# The static permittivity and birefringence of crystals that contain iodine

Using the unnamed code with r2SCAN, the static permittivity and birefringence were calculated for 7 crystals that contain iodine, and the results are gathered in the table.

```
crystal            static relative permittivity  birefringence, extraordinary less ordinary index
K3I2Cl (P-3m1)                                5                                             -0.01
GaI3O9 (P6_3)                                 8                                             -0.10
AgI (zinc blende)                             7                                              0.00
RbIO3 (R3m)                                   7                                             -0.13
Ba2IBrF2 (P4mm)                               9                                             -0.04
LiI (rock salt)                              19                                              0.00
NaI (rock salt)                               7                                              0.00
```

Within this table, the static permittivity and the birefringence show no clear relation to each other. Of all entries, LiI shows the highest static permittivity, 19, and K3I2Cl the lowest, 5.